For this exercise we take 13 crystals that contain arsenic and tabulate their band gap, volume per atom and effective electron mass. Every value was calculated with r2SCAN+D3(BJ), using GPAW 26.7.0.

| crystal | band gap (eV) | volume per atom (Å³) | electron mass (mₑ) |
|---|---|---|---|
| B3AsP2 (I-4m2) | 1.238 | 12.2 | 0.32 |
| AlB3As4 (Imm2) | 0.827 | 20.6 | 0.21 |
| Al4AsP3 (P3m1) | 2.027 | 20.9 | 0.33 |
| Al2GaAs2P (I-4m2) | 1.738 | 21.8 | 0.34 |
| Ga4As3P (Cm) | 1.238 | 22.0 | 0.15 |
| Al4As3P (I-42m) | 1.704 | 22.0 | 0.31 |
| CaMg2As2 (P-3m1) | 1.651 | 22.9 | 0.39 |
| Al2GaSbAs2 (I-4m2) | 1.408 | 24.6 | 0.19 |
| Al3Sb2As (P3m1) | 0.928 | 26.8 | 0.14 |
| Al4Sb3As (P3m1) | 0.768 | 27.3 | 0.15 |
| As2SeS2 (I4_1md) | 1.895 | 28.7 | 1.77 |
| SbAsS2I2 (Pmc2_1) | 1.700 | 28.9 | 0.32 |
| Mg2AsI (R3m) | 1.290 | 31.1 | 0.20 |

The effective electron mass is largest for As2SeS2 (1.77 mₑ) and smallest for Al3Sb2As (0.14 mₑ). The band gap and the effective electron mass broadly rise together: the crystals with a larger band gap are, for the most part, those with a larger effective electron mass. This does not hold for every pair. Although the band gap of Ga4As3P (1.238 eV) is larger than that of AlB3As4 (0.827 eV), the effective electron mass of Ga4As3P is smaller: 0.15 mₑ against 0.21 mₑ.